### A table of density, volume per atom and effective electron mass for crystals of space group Pmm2 that contain nitrogen

Using VASP at the r2SCAN level, the density, volume per atom and effective electron mass were worked out for 10 crystals of space group Pmm2 that contain nitrogen, as the table shows. The column of mean atomic masses derived from the formulas, not from the calculations.

| crystal | density (g/cm³) | volume per atom (Å³) | mean atomic mass (u) | electron mass (mₑ) |
|---|---|---|---|---|
| YAlIn2N4 | 6.815 | 12.230 | 50 | 0.1 |
| YScIn2N4 | 6.758 | 12.886 | 52 | 0.2 |
| YSc2InN4 | 5.762 | 12.597 | 44 | 0.3 |
| YScAlInN4 | 5.731 | 12.012 | 41 | 0.7 |
| Sc2AlInN4 | 5.400 | 11.061 | 36 | 0.6 |
| Sc3Al2InN6 | 5.026 | 10.675 | 32 | 0.4 |
| Sc6AlInN8 | 4.828 | 11.256 | 33 | 0.3 |
| Sc3Al2GaN6 | 4.679 | 10.133 | 29 | 0.4 |
| Sc3InN4 | 4.595 | 13.811 | 38 | 0.8 |
| Na4P3C4N | 1.699 | 20.112 | 21 | 1.2 |

Where the effective electron mass was larger, the density was usually lower. Not every pair followed this tendency. YScAlInN4 had the larger effective electron mass (0.7 mₑ against 0.3 mₑ for Sc6AlInN8), yet its density was higher: 5.731 g/cm³ against 4.828 g/cm³.

Averaged over the 4 crystals that contain yttrium, the effective electron mass came to 0.3 mₑ. For the others it was 0.6 mₑ. Among these crystals, Na4P3C4N had the largest effective electron mass, at 1.2 mₑ, and YAlIn2N4 the smallest, at 0.1 mₑ.